Results for crystals of space group Pmm2: effective electron mass and minimum direct gap

Calculations with r2SCAN in GPAW provide the effective electron mass and minimum direct gap of 14 crystals of space group Pmm2, which are set out in the table below. Whereas the other quantities were calculated, the mean atomic mass is obtained directly from the formula of each crystal.

```json
[
  {"crystal": "MgCdHg2Se4", "electron mass (mₑ)": 0.1, "mean atomic mass (u)": 107, "minimum direct gap (eV)": 0.64},
  {"crystal": "MgCdHg2Te4", "electron mass (mₑ)": 0.1, "mean atomic mass (u)": 131, "minimum direct gap (eV)": 0.72},
  {"crystal": "YAlIn2N4", "electron mass (mₑ)": 0.1, "mean atomic mass (u)": 50, "minimum direct gap (eV)": 0.83},
  {"crystal": "SrCaAsI", "electron mass (mₑ)": 0.3, "mean atomic mass (u)": 82, "minimum direct gap (eV)": 1.43},
  {"crystal": "MgCdTeSe", "electron mass (mₑ)": 0.2, "mean atomic mass (u)": 86, "minimum direct gap (eV)": 1.70},
  {"crystal": "MgZnTeSe", "electron mass (mₑ)": 0.2, "mean atomic mass (u)": 74, "minimum direct gap (eV)": 1.83},
  {"crystal": "Ba2ScTaO6", "electron mass (mₑ)": 0.6, "mean atomic mass (u)": 60, "minimum direct gap (eV)": 1.95},
  {"crystal": "TaPb2BiO6", "electron mass (mₑ)": 0.6, "mean atomic mass (u)": 90, "minimum direct gap (eV)": 1.96},
  {"crystal": "LaNbPb2O6", "electron mass (mₑ)": 0.4, "mean atomic mass (u)": 74, "minimum direct gap (eV)": 2.35},
  {"crystal": "BaSrTi2O6", "electron mass (mₑ)": 0.7, "mean atomic mass (u)": 42, "minimum direct gap (eV)": 2.54},
  {"crystal": "YTaPb2O6", "electron mass (mₑ)": 0.4, "mean atomic mass (u)": 78, "minimum direct gap (eV)": 2.91},
  {"crystal": "ZrHfPb2O6", "electron mass (mₑ)": 0.3, "mean atomic mass (u)": 78, "minimum direct gap (eV)": 2.95},
  {"crystal": "Sr2ZrTiO6", "electron mass (mₑ)": 1.9, "mean atomic mass (u)": 41, "minimum direct gap (eV)": 3.29},
  {"crystal": "KScHf2O6", "electron mass (mₑ)": 1.0, "mean atomic mass (u)": 54, "minimum direct gap (eV)": 4.39}
]
```

- The largest minimum direct gap in the table is found for KScHf2O6, namely 4.39 eV, and the smallest for MgCdHg2Se4, namely 0.64 eV.
- In most cases, a crystal whose effective electron mass is larger than that of another also has the larger minimum direct gap of the two, though some pairs depart from this pattern.
- An exception can be seen in Ba2ScTaO6 compared with ZrHfPb2O6, since Ba2ScTaO6 has a larger effective electron mass (0.6 mₑ as opposed to 0.3 mₑ) but a smaller minimum direct gap (1.95 eV as opposed to 2.95 eV).
- The comparison of SrCaAsI with MgZnTeSe gives a further exception. Here the larger effective electron mass belongs to SrCaAsI (0.3 mₑ, against 0.2 mₑ for MgZnTeSe), while the minimum direct gap of SrCaAsI, at 1.43 eV, is smaller than the 1.83 eV found for MgZnTeSe.